I've put the volume per atom, formation energy and density of 10 crystals that contain tantalum into the table below. The figures come from r2SCAN calculations run in the unnamed code. Just to be clear, the mean atomic masses are not computed results but are simply derived from the formulae.

```
crystal,volume per atom (Å³),formation energy (eV/atom),mean atomic mass (u),density (g/cm³)
TaSi4C5 (P3m1),11.114,-0.19,35.3,5.279
Na2TaNbO6 (R3),11.890,-2.82,41.6,5.807
TaNb5N6 (P-62m),10.647,-1.30,60.8,9.481
Ba3TiTa2O9 (P-3m1),13.461,-3.28,64.4,7.942
TiTaW2Si4 (Pmm2),15.062,-0.19,88.6,9.768
Ta2CN (Cmc2_1),11.097,-0.84,97.0,14.512
TaPd3 (P6_3/mmc),15.218,-0.45,125.1,13.646
Hf2Ta3 (C2/m),19.581,0.12,180.0,15.261
TaIr (P4/mmm),15.839,-0.64,186.6,19.561
TaAu (P4/mmm),17.303,-0.04,189.0,18.133
```

Broadly, the higher the mean atomic mass, the larger the volume per atom, though the rule is not strict. There are exceptions, such as TaNb5N6 compared with TaSi4C5. The mean atomic mass is higher for TaNb5N6, at 60.8 u rather than 35.3 u, and yet the volume per atom is smaller, at 10.647 Å³ rather than 11.114 Å³.

Ta2CN is another exception: its mean atomic mass is higher than that of Na2TaNbO6 (97.0 u against 41.6 u), yet its volume per atom is smaller (11.097 Å³ against 11.890 Å³). The volume per atom ranges from 10.647 Å³ for TaNb5N6 up to 19.581 Å³ for Hf2Ta3.